**Maximum zone-centre phonon frequency without LO shift, minimum optical phonon frequency, elastic constant C44 and effective electron mass for a set of crystals of four elements**

For 14 crystals of four elements, the maximum zone-centre phonon frequency without LO shift, minimum optical phonon frequency, elastic constant C44 and effective electron mass were calculated with LDA using the unnamed code. The values are given below.

| crystal | structure | max. phonon at Γ, no LO shift (cm⁻¹) | min. optical phonon at Γ (cm⁻¹) | C44 (GPa) | electron mass (mₑ) |
|---|---|---|---|---|---|
| LaAl2BiO6 | P4/mmm | 718 | -113.1 | 158 | 0.416 |
| ScAl2BiO6 | P4/mmm | 900 | -258.2 | 133 | 0.554 |
| Zn6TeSe3S2 | P3m1 | 333 | 31.2 | 25 | 0.109 |
| LiBiSO | P4/nmm | 504 | 71.4 | 40 | 0.260 |
| AlGaIn2O6 | P-6m2 | 737 | 89.4 | 108 | 0.248 |
| ScInCdO4 | R3m | 596 | 56.9 | 27 | 0.248 |
| ScAlGa2O6 | R3 | 695 | 179.5 | 97 | 0.396 |
| Cs2RbTaS8 | I-42m | 523 | 20.3 | 7 | 0.711 |
| Mg6TeSe3S2 | P3m1 | 384 | 27.1 | 13 | 0.209 |
| BaBiAsO6 | P312 | 652 | 96.2 | 39 | 0.469 |
| LaYAl2O6 | P4/mmm | 819 | -67.2 | 163 | 0.489 |
| Mg2ZnCdO4 | P3m1 | 638 | 54.0 | 31 | 0.241 |
| LuAl2BiO6 | P4/mmm | 842 | -145.5 | 152 | 0.326 |
| LaLuAl2O6 | P4/mmm | 853 | -101.6 | 157 | 0.488 |

A higher elastic constant C44 mostly goes together with a higher maximum zone-centre phonon frequency without LO shift in this table. A counterexample is given by LaAl2BiO6 and ScAl2BiO6. Although LaAl2BiO6 has the higher elastic constant C44 (158 GPa against 133 GPa), a lower maximum zone-centre phonon frequency without LO shift is obtained for it (718 cm⁻¹ against 900 cm⁻¹). The highest elastic constant C44 in the table is found for LaYAl2O6 (163 GPa), and the lowest elastic constant C44 for Cs2RbTaS8 (7 GPa). The 7 crystals that contain aluminium have a mean elastic constant C44 of 138 GPa. For the remaining crystals it is 26 GPa. For the phonon frequencies in the table, the convention is followed that imaginary values are given as negative. An imaginary frequency shows that this form of the structure is not stable. Whether each of these crystals can be made is not settled by calculations like these, and some exist only on paper.